The table lists 13 films with (11-20) faces with their minimum direct gap and surface energy. All values were calculated with PBE in VASP 6.6.1.

| crystal | crystal structure | film | minimum direct gap (eV) | surface energy (J/m²) |
|---|---|---|---|---|
| AlGaAg2O4(11-20) | P-3m1 | 6.0 Å | 1.264 | 0.77 |
| AlGa2N3(11-20) | P3m1 | 8.0 Å | 1.636 | 1.86 |
| Al3SbAs2(11-20) | P3m1 | 6.3 Å | 0.199 | 0.63 |
| Ca2Zn2SeS3(11-20) | P3m1 | 4.2 Å | 2.676 | 0.17 |
| Mg4CdSe5(11-20) | R3m | 4.3 Å | 2.761 | 0.34 |
| CsMgCl3(11-20) | P6_3/mmc | 7.4 Å | 4.756 | 0.13 |
| Al2O3(11-20) | R3m | 10.6 Å | 3.394 | 1.40 |
| InP(11-20) | wurtzite | 6.3 Å | 1.480 | 0.56 |
| Cd5Se4S(11-20) | R3m | 8.7 Å | 1.402 | 0.27 |
| Al4GaAs5(11-20) | R3m | 6.1 Å | 0.425 | 0.72 |
| KInS2(11-20) | R-3m | 7.9 Å | 2.450 | 0.14 |
| MgO(11-20) | P6_3/mmc | 3.5 Å | 3.024 | 1.13 |
| Cd4Te3Se(11-20) | R3m | 6.9 Å | 1.414 | 0.22 |

- The surface energy and the minimum direct gap show no clear relation in this table.
- Among these crystals, the minimum direct gap is largest for CsMgCl3(11-20) (4.756 eV). It is smallest for Al3SbAs2(11-20) (0.199 eV).
- A mean minimum direct gap of 3.514 eV holds for the 3 crystals that contain magnesium. The remaining crystals give a mean of 1.634 eV.